Worked example: formation energy and volume per atom of crystals of space group P6/mmm that contain aluminium

We start from 13 crystals of space group P6/mmm that contain aluminium. For each of them the table gives the formation energy and volume per atom, calculated at the PBEsol level with the unnamed code.

| crystal | formation energy (eV/atom) | volume per atom (Å³) |
|---|---|---|
| LaTiAl4 | −0.35 | 19.647 |
| AlP2 | 0.27 | 15.025 |
| Ta4Al3 | −0.19 | 16.350 |
| Ti4Al3 | −0.36 | 15.896 |
| LaAl2 | −0.45 | 23.490 |
| LaAl3Pd2 | −0.84 | 18.208 |
| Al2Mo | −0.13 | 14.852 |
| Al3Mo4 | −0.12 | 14.667 |
| TbYAl4 | −0.50 | 20.433 |
| HfAl2 | −0.34 | 17.271 |
| ThAl2 | −0.42 | 22.781 |
| AlB2 | −0.07 | 8.457 |
| Nb4Al3 | −0.27 | 16.461 |

In most cases, the crystal with the larger volume per atom has the lower formation energy. A counterexample is found in ThAl2 and LaAl3Pd2: 22.781 Å³ against 18.208 Å³ in volume per atom, so ThAl2 has the larger volume per atom, but −0.42 eV/atom against −0.84 eV/atom in formation energy, so its formation energy is higher.